**Table of volume per atom and lattice parameter c for crystals of space group I4_1md that contain oxygen**

For 9 crystals of space group I4_1md that contain oxygen, the volume per atom and lattice parameter c were computed with CHGNet 0.3.0 using the chgnet package, and the results are collected in the following table.

| crystal | volume per atom (Å³) | c (Å) |
|---|---|---|
| ZrHfO4 | 13.02 | 6.50 |
| HfTiO4 | 11.70 | 6.20 |
| IrWO4 | 11.56 | 6.40 |
| VSnO4 | 11.52 | 6.22 |
| FeSbO4 | 11.52 | 6.25 |
| TaCrO4 | 11.32 | 6.11 |
| TaAlO4 | 10.60 | 5.97 |
| HfSiO4 | 10.35 | 5.99 |
| SiGeO4 | 8.85 | 5.63 |

- In general, the volume per atom is larger where the lattice parameter c is larger.
- Compare FeSbO4 and HfTiO4: the lattice parameter c is larger for FeSbO4 (6.25 Å against 6.20 Å), whereas the volume per atom of FeSbO4 is smaller (11.52 Å³ against 11.70 Å³). This does not follow the tendency.
- The lattice parameters c range from 5.63 Å for SiGeO4 to 6.50 Å for ZrHfO4.